For 9 crystals of the CsCl type that contain ruthenium, the maximum zone-centre phonon frequency without LO shift, lattice parameter a and formation energy were calculated with SevenNet-0, using SevenNet. The results are collected in the table that follows.

| crystal | max. phonon at Γ, no LO shift (cm⁻¹) | a (Å) | formation energy (eV/atom) |
|---|---|---|---|
| TiRu | 148 | 3.086 | -0.7887 |
| ZrRu | 75 | 3.283 | -0.6201 |
| AlRu | 196 | 3.007 | -0.6909 |
| HfRu | 72 | 3.247 | -0.7858 |
| NbRu | 39 | 3.187 | -0.1933 |
| FeRu | 165 | 2.970 | 0.0485 |
| RuSi | 265 | 2.940 | -0.6058 |
| RuGe | 75 | 3.061 | -0.2195 |
| TaRu | 46 | 3.181 | -0.3456 |

The table points to an inverse tendency: the maximum zone-centre phonon frequency without LO shift mostly declines as the lattice parameter a grows. The tendency does not hold everywhere. For ZrRu, the lattice parameter a is 3.283 Å, above the 3.181 Å of TaRu, but the maximum zone-centre phonon frequency without LO shift of ZrRu, 75 cm⁻¹, is higher than that of TaRu, 46 cm⁻¹. Among these crystals, RuSi has the highest maximum zone-centre phonon frequency without LO shift, at 265 cm⁻¹, and NbRu the lowest, at 39 cm⁻¹. The maximum zone-centre phonon frequency without LO shift decreases without interruption in the series TiRu 148 cm⁻¹, ZrRu 75 cm⁻¹, HfRu 72 cm⁻¹, in which one element descends through its group.